The following table holds calculated values. It gives the density, band gap and volume per atom for 9 crystals that contain nitrogen. The calculations used HSE06 in VASP. The mean atomic mass is not a result of the calculations. It follows from the formula of each crystal.

| crystal | structure | density (g/cm³) | mean atomic mass (u) | band gap (eV) | volume per atom (Å³) |
|---|---|---|---|---|---|
| NbN | WC type | 8.347 | 53.46 | 0.00 | 10.63 |
| GaN | rock salt | 7.424 | 41.87 | 1.91 | 9.36 |
| Li2TiN2 | P-3m1 | 3.450 | 17.95 | 1.93 | 8.64 |
| MgHfN2 | R-3m | 8.648 | 57.70 | 2.24 | 11.08 |
| YGaN2 | R-3m | 6.541 | 46.66 | 2.59 | 11.85 |
| YAl2InN4 | P2/m | 6.033 | 39.21 | 2.71 | 10.79 |
| ZnCN2 | R-3m | 4.048 | 26.35 | 3.46 | 10.81 |
| SrCN2 | R-3m | 3.063 | 31.91 | 4.37 | 17.30 |
| CsNO3 | R3m | 2.978 | 38.98 | 5.27 | 21.74 |

Among these crystals, the volume per atom is largest for CsNO3 (21.74 Å³). It is smallest for Li2TiN2 (8.64 Å³). The table shows a tendency. The band gap mostly grows with the volume per atom. NbN and Li2TiN2 go against this tendency. The volume per atom of NbN is larger, at 10.63 Å³ against 8.64 Å³. Yet its band gap is smaller, at 0.00 eV against 1.93 eV. Compare NbN with ZnCN2. Their volume per atom is close, at 10.63 Å³ and 10.81 Å³. Their band gap is clearly different, at 0.00 eV and 3.46 eV.